## A table of crystals that contain niobium with their refractive index at 589 nm, extinction coefficient at 193 nm and formation energy

Calculations with r2SCAN in VASP 6.6.1 give the refractive index at 589 nm, extinction coefficient at 193 nm and formation energy for the 11 crystals that contain niobium in the table below.

```
crystal           structure  refractive index at 589 nm  extinction coefficient at 193 nm  formation energy (eV/atom)
Ti3NbAl12             Im-3m                       3.059                              3.27                       -0.39
Ta3NbAl12             Im-3m                       1.471                              3.09                       -0.23
Hf3NbAl12             Im-3m                       2.453                              2.88                       -0.38
Nb3Si                 Pm-3n                       3.758                              2.41                       -0.41
K2TaNbO6                R3m                       2.374                              1.51                       -2.89
NbPbO3     cubic perovskite                       0.459                              1.44                       -2.22
NaNbO3                 P4mm                       2.329                              1.37                       -2.78
NbO2                   Pbca                       2.707                              1.31                       -2.77
TaNbAl2O8                P2                       2.242                              1.22                       -3.19
Ba2NbSnO6             Fm-3m                       1.879                              0.92                       -2.76
Ba2HfNbO6            P4/mmm                       1.753                              0.43                       -3.44
```

Of all the crystals in the table, Ti3NbAl12 has the highest extinction coefficient at 193 nm, 3.27, and Ba2HfNbO6 the lowest, 0.43. In most of the table, the extinction coefficient at 193 nm grows with the formation energy, so that a higher formation energy tends to come with a higher extinction coefficient at 193 nm. One exception: Ba2NbSnO6 has a higher formation energy than K2TaNbO6 (-2.76 eV/atom against -2.89 eV/atom), while its extinction coefficient at 193 nm is lower (0.92 against 1.51). The mean extinction coefficient at 193 nm is 1.17 for the 7 crystals that contain oxygen and 2.91 for all the others.